We look at the maximum shift of a host atom, defect formation energy and outward shift of the neighbours of 10 point defects in crystals that contain germanium. The numbers are calculated, not measured. The method is PET-OMAD-S, and the program is UPET.

```
crystal,crystal structure,defect,max. shift of a host atom (Å),defect formation energy (eV),mean outward shift of neighbours (Å)
Si2GeN4,Imma,"Si vacancy (4-fold site), cell of 27 atoms",0.451,10.021,0.3
Ge2TeSe,Cm,"Te-on-Se antisite (site 2 of 3), cell of 36 atoms",0.152,0.314,0.1
Si5Ge2C3,R3m,"Ge-on-Si antisite (site 1 of 5), cell of 30 atoms",0.111,0.625,0.1
Si7Ge,Cm,"Ge-on-Si antisite (site 3 of 7), cell of 32 atoms",0.036,0.037,0.0
W3MoSi6Ge2,Pm,"Si vacancy (next to 1 Mo, 5 Si and 4 W), cell of 23 atoms",0.150,2.441,0.0
TiSiGe,P2/c,"Si vacancy, cell of 23 atoms",0.173,2.119,0.0
GeSn4Te4Se,R3m,"Sn vacancy (site 3 of 4), cell of 29 atoms",0.153,0.621,0.0
Pt2SiGe,Pmma,"Pt vacancy (next to 2 Ge and 4 Si), cell of 31 atoms",0.206,2.010,0.0
SiGe5N8,F-43m,"Si-on-Ge antisite (4-fold site), cell of 28 atoms",0.071,-1.892,-0.1
Si2Ge3Sn,P3m1,"Ge-on-Sn antisite, cell of 24 atoms",0.143,-0.286,-0.1
```

The defect formation energy and the maximum shift of a host atom tend to go together. A higher defect formation energy mostly comes with a larger maximum shift of a host atom. The Ge-on-Si antisite in Si5Ge2C3 and the Te-on-Se antisite in Ge2TeSe do not fit the tendency. The Ge-on-Si antisite in Si5Ge2C3 has a higher defect formation energy (0.625 eV, against 0.314 eV for the Te-on-Se antisite in Ge2TeSe). Its maximum shift of a host atom is smaller all the same (0.111 Å, against 0.152 Å). The maximum shift of a host atom is largest for the Si vacancy in Si2GeN4 (0.451 Å). It is smallest for the Ge-on-Si antisite in Si7Ge (0.036 Å). The defects are neutral. Their energies are for atoms exchanged with the pure elements.